Calculations with PBE in VASP 6.6.1 gave mean nearest-neighbour distance, shear modulus, density and formation energy for 7 crystals of the CsCl type. The results are listed below.

| crystal | mean nearest-neighbour distance (Å) | shear modulus (GPa) | density (g/cm³) | formation energy (eV/atom) |
|---|---|---|---|---|
| MnCo | 2.471 | 103 | 8.143 | −0.0353 |
| AlRu | 2.601 | 107 | 7.850 | −0.6465 |
| PdSi | 2.653 | 25 | 7.765 | −0.2631 |
| TaCu | 2.703 | 35 | 13.353 | 0.2020 |
| CdCu | 2.776 | 26 | 8.873 | 0.0594 |
| CaHg | 3.292 | 20 | 7.274 | −0.5644 |
| KCl | 3.321 | 9 | 2.194 | −1.9037 |

Crystals with a higher shear modulus mostly have a smaller mean nearest-neighbour distance. AlRu does not follow this. Its shear modulus is higher than that of MnCo, 107 GPa against 103 GPa. Yet its mean nearest-neighbour distance is larger: 2.601 Å against 2.471 Å. AlRu has the highest shear modulus in the table, 107 GPa. The lowest shear modulus belongs to KCl, with 9 GPa.